This table covers 14 crystals that contain iron. For each of them it gives the degree of spin polarisation near the Fermi level and density. The values come from PBEsol calculations run in GPAW.

| crystal | structure | degree of spin polarisation (%) | density (g/cm³) |
|---|---|---|---|
| FeCuCl4 | Cmmm | 7 | 3.6 |
| CaFeO2 | P4/mmm | 58 | 4.7 |
| CaMnFeP2 | I-4m2 | 27 | 5.0 |
| Mg2TaFeO6 | Fm-3m | 97 | 5.8 |
| Ca2TaFeO6 | P4/mmm | 52 | 5.8 |
| Fe2Si | P6_3/mmc | 41 | 7.0 |
| VFeAs2 | P-3m1 | 32 | 7.4 |
| MnFeNi2 | Pmmm | 39 | 8.7 |
| FeSn2 | I4/mcm | 25 | 9.0 |
| FeAg3 | Pmm2 | 65 | 10.1 |
| Fe2Pb | P6_3/mmc | 63 | 11.6 |
| FeRu7 | Fm-3m | 17 | 12.1 |
| FeCoNiPt | P2/m | 56 | 12.7 |
| FeNiPt2 | P4/mmm | 54 | 15.8 |

The highest density in the table belongs to FeNiPt2, with 15.8 g/cm³. The lowest belongs to FeCuCl4, with 3.6 g/cm³. The density and the degree of spin polarisation near the Fermi level show no clear relation in this table. Taken together, the 3 crystals that contain nickel average 12.4 g/cm³ in density. The remaining crystals average 7.5 g/cm³.